The table below lists the density, mean nearest-neighbour distance and formation energy of 7 crystals of space group Cmmm. All values were calculated with r2SCAN in VASP.

```
crystal     density (g/cm³)  mean nearest-neighbour distance (Å)  formation energy (eV/atom)
TaNbW12                18.1                                 2.74                     -0.0306
CaCuPt4                14.0                                 2.68                     -0.5445
CaCu2Pt3               12.5                                 2.64                     -0.5056
ZnHgO2                  8.1                                 2.04                     -0.9094
BaTi3Pb2O9              7.5                                 2.14                     -2.8582
SiGe2SnO8               6.0                                 1.86                     -2.0731
VMnO4                   4.9                                 1.90                     -2.3672
```

Of all the entries, TaNbW12 shows the largest mean nearest-neighbour distance (2.74 Å), while SiGe2SnO8 shows the smallest mean nearest-neighbour distance (1.86 Å). Crystals with a larger mean nearest-neighbour distance generally have a higher density as well, although the relation is not strict. BaTi3Pb2O9 and ZnHgO2 do not follow the tendency. The mean nearest-neighbour distance is 2.14 Å for BaTi3Pb2O9 and 2.04 Å for ZnHgO2, so larger for BaTi3Pb2O9, while the density of BaTi3Pb2O9 (7.5 g/cm³) is lower than that of ZnHgO2 (8.1 g/cm³).